**Table of shear modulus, formation energy, transverse speed of sound and elastic constant C12 for crystals that contain aluminium**

Using UPET with PET-MAD-S 1.6+D3(BJ), the shear modulus, formation energy, transverse speed of sound and elastic constant C12 were computed for 9 crystals that contain aluminium. The table below summarises the results.

```
crystal             shear modulus (GPa)  formation energy (eV/atom)  transverse speed of sound (km/s)  C12 (GPa)
AlCd2AgTe4 (I-42m)                13.63                       -0.48                              1.56      38.98
Al2InBi3 (I-4m2)                  22.39                        0.01                              1.85      19.15
AlIn4Sb5 (R3m)                    22.10                       -0.20                              2.01      31.14
AlCuTeS (P-4)                     28.61                       -0.66                              2.47      56.48
AlSb (wurtzite)                   26.92                       -0.22                              2.52      38.92
GaAlAs2 (P3m1)                    40.24                       -0.51                              2.98      47.12
Al5SbAs3P (R3m)                   37.56                       -0.51                              3.21      42.39
Sc2Al2InN5 (R-3m)                158.03                       -1.47                              5.43     132.20
Al4GaN5 (R3m)                    128.20                       -1.49                              5.73     109.11
```

Of the crystals in the table, Al2InBi3 had the highest formation energy, at 0.01 eV/atom, and Al4GaN5 the lowest, at -1.49 eV/atom. Crystals with a higher formation energy tended to have a lower elastic constant C12.

Compared with Al4GaN5, Sc2Al2InN5 had a higher formation energy, -1.47 eV/atom against -1.49 eV/atom, and yet a higher elastic constant C12, 132.20 GPa against 109.11 GPa, contrary to the tendency. A mean formation energy of -0.31 eV/atom was found for the 3 crystals that contain antimony, against -0.77 eV/atom for the rest.

It should be kept in mind that calculations of this kind did not establish that each crystal could be prepared, and some existed only in theory.